### Crystals of three elements and their band gaps

The band gaps of 8 crystals of three elements follow. They were calculated with VASP 6.6.1, using r2SCAN+rVV10. The crystal structures were relaxed beforehand with a different method, PBE+D3(BJ). The mean atomic mass is not a calculated result. It follows from the formula.

| crystal | structure | band gap (eV) | mean atomic mass (u) |
|---|---|---|---|
| Hf3Se2S4 | P3m1 | 0.810 | 91.29 |
| BiSbS3 | R3m | 0.554 | 85.38 |
| SiGe2P3 | Cm | 0.403 | 44.38 |
| TiPtS4 | C2/m | 0.224 | 61.86 |
| In2BiF | P4/nmm | 0.000 | 114.40 |
| WTeSe | Pm | 0.000 | 130.14 |
| ReMo3S8 | Imm2 | 0.000 | 60.88 |
| TaSbS4 | Cm | 0.000 | 71.83 |

The band gap does not predict the mean atomic mass here. No clear tendency is visible.